Results for crystals of two elements: density and volume per atom

The density and volume per atom shown here for 10 crystals of two elements come from LDA calculations run in VASP 6.6.1.

```
crystal             density (g/cm³)  volume per atom (Å³)
LiMg5 (P-6m2)                  1.71                  20.9
SrCa (CsCl type)               2.52                  42.0
MoS2 (CdI2 type)               5.34                  16.6
TiAs (NiAs type)               6.11                  16.7
TiNb (P4/mmm)                  6.99                  16.7
CdSe (rock salt)               7.33                  21.7
PtSe2 (rutile)                 9.26                  21.1
BiTe (CsCl type)               9.92                  28.2
YbSn (P4/mmm)                  9.94                  24.4
PtMo3 (Cu3Au type)            13.46                  14.9
```

For this set, the volume per atom and the density look largely unrelated. Density here is simply mean atomic mass divided by volume per atom. If the mass is in u and the volume in Å³, the factor 1.6605 turns this into g/cm³. Although the volume per atom of LiMg5 (20.9 Å³) is close to that of PtSe2 (21.1 Å³), the density is quite different: 1.71 g/cm³ for LiMg5 and 9.26 g/cm³ for PtSe2. At 42.0 Å³, the volume per atom of SrCa is the largest volume per atom here. The smallest volume per atom is that of PtMo3, at 14.9 Å³.

Calculated with LDA, volumes typically come out a bit smaller than measured values, so the densities are a bit too high.